Worked example: minimum optical phonon frequency, transverse speed of sound, mean nearest-neighbour distance and density of crystals of space group Imm2

In the table that follows, each of 11 crystals of space group Imm2 is listed with its minimum optical phonon frequency, transverse speed of sound, mean nearest-neighbour distance and density, as calculated in UPET with PET-OMat-S.

```
crystal      min. optical phonon at Γ (cm⁻¹)  transverse speed of sound (km/s)  mean nearest-neighbour distance (Å)  density (g/cm³)
Al3AsP2                               108.78                              3.98                                 2.40              2.8
Al2NiCu                               135.80                              3.63                                 2.50              5.6
ZnCd2Hg2S5                             24.41                              1.82                                 2.52              5.6
Nb2AsP                                154.65                              3.66                                 2.57              7.1
PtGe2Te2Se                             36.55                              1.57                                 2.60              7.1
CoPdPt                                113.46                              2.28                                 2.66             14.1
Ta2Mo2Si7Ge                           130.56                              4.21                                 2.66              7.9
NaLiAu2Ge2                             41.72                              1.58                                 2.71              8.0
LaNdAl2Si2                             99.97                              3.30                                 2.71              4.9
Hg5Te3Se2                              21.78                              1.39                                 2.76              7.4
Cd4HgTe5                               22.35                              1.48                                 2.87              5.9
```

Of all the crystals in the table, Ta2Mo2Si7Ge has the highest transverse speed of sound, 4.21 km/s, and Hg5Te3Se2 the lowest, 1.39 km/s. As a rule, though not without exceptions, a higher transverse speed of sound goes together with a higher minimum optical phonon frequency in this table. Al3AsP2 and Al2NiCu go against this tendency. Al3AsP2 has the higher transverse speed of sound (3.98 km/s against 3.63 km/s), yet its minimum optical phonon frequency is lower: 108.78 cm⁻¹ against 135.80 cm⁻¹. For the 3 crystals that contain tellurium, the transverse speed of sound averages 1.48 km/s, whereas the remaining crystals have a mean of 3.06 km/s.

We should add that calculations like these do not establish that all of the crystals can be made. Some of them exist only on paper.